### Project table of crystals of space group Fmmm with mean nearest-neighbour distance and density

Below are calculated mean nearest-neighbour distance and density for 11 crystals of space group Fmmm. The method throughout is SevenNet-l3i5, and the code is SevenNet. Unlike the other columns, the mean atomic mass is simply worked out from the formula.

```json
[
  {"crystal": "ReW2", "mean atomic mass (u)": 185, "mean nearest-neighbour distance (Å)": 2.732, "density (g/cm³)": 19.313},
  {"crystal": "TiW2", "mean atomic mass (u)": 139, "mean nearest-neighbour distance (Å)": 2.711, "density (g/cm³)": 14.246},
  {"crystal": "FePd2Pt", "mean atomic mass (u)": 116, "mean nearest-neighbour distance (Å)": 2.694, "density (g/cm³)": 13.222},
  {"crystal": "NbReB", "mean atomic mass (u)": 97, "mean nearest-neighbour distance (Å)": 2.401, "density (g/cm³)": 12.655},
  {"crystal": "VW2Si6", "mean atomic mass (u)": 65, "mean nearest-neighbour distance (Å)": 2.587, "density (g/cm³)": 8.092},
  {"crystal": "VMnB", "mean atomic mass (u)": 39, "mean nearest-neighbour distance (Å)": 2.215, "density (g/cm³)": 6.683},
  {"crystal": "TiMnB", "mean atomic mass (u)": 38, "mean nearest-neighbour distance (Å)": 2.232, "density (g/cm³)": 6.253},
  {"crystal": "Al3Mo2", "mean atomic mass (u)": 55, "mean nearest-neighbour distance (Å)": 2.664, "density (g/cm³)": 5.704},
  {"crystal": "Ti2VSi6", "mean atomic mass (u)": 35, "mean nearest-neighbour distance (Å)": 2.570, "density (g/cm³)": 4.248},
  {"crystal": "Ca2CdGe", "mean atomic mass (u)": 66, "mean nearest-neighbour distance (Å)": 3.142, "density (g/cm³)": 4.247},
  {"crystal": "Al2Cl3F3", "mean atomic mass (u)": 27, "mean nearest-neighbour distance (Å)": 2.017, "density (g/cm³)": 2.564}
]
```

Of all the entries, Ca2CdGe has the largest mean nearest-neighbour distance, at 3.142 Å, and Al2Cl3F3 has the smallest, at 2.017 Å. The mean atomic mass and the mean nearest-neighbour distance mostly rise together here, with a few crystals out of step.

For NbReB and Al3Mo2 the rule breaks down. The mean atomic mass is 97 u for NbReB and 55 u for Al3Mo2, while the mean nearest-neighbour distance is 2.401 Å for NbReB and 2.664 Å for Al3Mo2, so the mean nearest-neighbour distance of NbReB is smaller. The mean atomic mass barely differs between VW2Si6 (65 u) and Ca2CdGe (66 u). The mean nearest-neighbour distance does: 2.587 Å against 3.142 Å.